Films that contain titanium: mean nearest-neighbour distance and surface energy from calculations

Each row is one of 11 films that contain titanium, and the columns give the mean nearest-neighbour distance and surface energy. The numbers are calculated, using PET-OMat-S as implemented in UPET.

```
crystal            crystal structure    film  mean nearest-neighbour distance (Å)  surface energy (J/m²)
TiMoC2(10-10)                   R-3m   4.4 Å                                 2.00                   3.19
Ti2CrN3(001)                    Immm  13.2 Å                                 2.05                   2.35
Ti4CS(100)                     I-4m2   6.7 Å                                 2.12                   1.10
HfTiS4(010)                       Pc  11.9 Å                                 2.41                   0.31
TiZnNiCu(110)                   P4mm   6.5 Å                                 2.48                   1.46
TiCo(110)                  CsCl type  12.5 Å                                 2.51                   1.71
Ti2Pt2SiGe(11-20)                R3m  10.4 Å                                 2.51                   1.91
TiSiGe(110)                     F222   4.2 Å                                 2.51                   1.66
TiMo2(010)                      Fmmm   6.9 Å                                 2.69                   2.39
TiAl2(001)                  I4_1/amd   6.0 Å                                 2.74                   1.54
Ba2TiMnSb4(100)                I-4m2   4.4 Å                                 2.93                   0.53
```

If you scan the surface energy column, the top value belongs to TiMoC2(10-10) with 3.19 J/m² and the bottom value to HfTiS4(010) with 0.31 J/m². The surface energy and the mean nearest-neighbour distance seem unrelated for these crystals, at least in any way the table makes clear. Ti2CrN3(001) and TiMo2(010) have nearly the same surface energy, 2.35 J/m² and 2.39 J/m², but their mean nearest-neighbour distance differs clearly: 2.05 Å against 2.69 Å.